### Results for films with (110) faces: minimum direct gap and electron affinity

We calculated the minimum direct gap and electron affinity of 7 films with (110) faces with optB88-vdW in SIESTA 5.4.2. The table reports the results. The structures used here come from an earlier relaxation with PBEsol.

| crystal | crystal structure | film | minimum direct gap (eV) | electron affinity (eV) |
|---|---|---|---|---|
| InN(110) | zinc blende | 5.3 Å | 0.8 | 4.6 |
| SiO2(110) | – | 9 Å, O at the surface | 3.6 | 4.4 |
| TaGaO4(110) | I4_1/amd | 9.1 Å | 3.4 | 4.4 |
| ZnSnSb2(110) | I-42d | 4.4 Å | 0.8 | 4.3 |
| Ta2O5(110) | Cmmm | 7.4 Å | 3.4 | 4.0 |
| MgCdTe2(110) | I-42d | 9.1 Å | 2.2 | 3.6 |
| Sc3Al2N5(110) | I4/mmm | 8.7 Å | 0.9 | 2.7 |

A mean minimum direct gap of 3.5 eV holds for the 3 crystals that contain oxygen. The rest have a mean of 1.2 eV. Sorting the crystals by minimum direct gap leaves their electron affinities without a recognizable pattern.